The entries in the table are the density, mean nearest-neighbour distance and formation energy of 12 crystals that contain copper, computed with PET-MAD-S 1.6 in UPET.

<table>
<tr><th>crystal</th><th>structure</th><th>density (g/cm³)</th><th>mean nearest-neighbour distance (Å)</th><th>formation energy (eV/atom)</th></tr>
<tr><td>ScCu2N2Cl</td><td>P-6m2</td><td>5.1</td><td>2.09</td><td>-0.44</td></tr>
<tr><td>CaCuAs</td><td>P-62m</td><td>5.2</td><td>2.74</td><td>-0.85</td></tr>
<tr><td>In4Cu4Se5S3</td><td>Imm2</td><td>5.4</td><td>2.39</td><td>-0.59</td></tr>
<tr><td>MgZnCu</td><td>Imma</td><td>5.7</td><td>2.63</td><td>-0.23</td></tr>
<tr><td>HfTiZn2Cu4Se8</td><td>C2</td><td>5.8</td><td>2.43</td><td>-0.73</td></tr>
<tr><td>Cu3Se2</td><td>P-42_1m</td><td>6.7</td><td>2.43</td><td>-0.19</td></tr>
<tr><td>YTaCu2Si4</td><td>P4mm</td><td>6.7</td><td>2.52</td><td>-0.38</td></tr>
<tr><td>LaCu2</td><td>P6/mmm</td><td>7.2</td><td>2.70</td><td>-0.20</td></tr>
<tr><td>In5Cu2Sn</td><td>P4mm</td><td>7.8</td><td>2.90</td><td>0.08</td></tr>
<tr><td>CuPd2Sn</td><td>P-6m2</td><td>9.1</td><td>2.61</td><td>-0.13</td></tr>
<tr><td>Hf2AlCu</td><td>Heusler</td><td>10.6</td><td>2.84</td><td>-0.19</td></tr>
<tr><td>InCu3AuBi</td><td>P-6m2</td><td>10.9</td><td>2.61</td><td>0.21</td></tr>
</table>

Of the crystals listed, InCu3AuBi has the highest density, 10.9 g/cm³, and ScCu2N2Cl the lowest, 5.1 g/cm³. If the crystals are compared in pairs, the one with the higher density mostly has the higher formation energy too. The trend does not hold for HfTiZn2Cu4Se8 and ScCu2N2Cl. With 5.8 g/cm³, HfTiZn2Cu4Se8 has the higher density (against 5.1 g/cm³ for ScCu2N2Cl), but its formation energy is lower: -0.73 eV/atom against -0.44 eV/atom.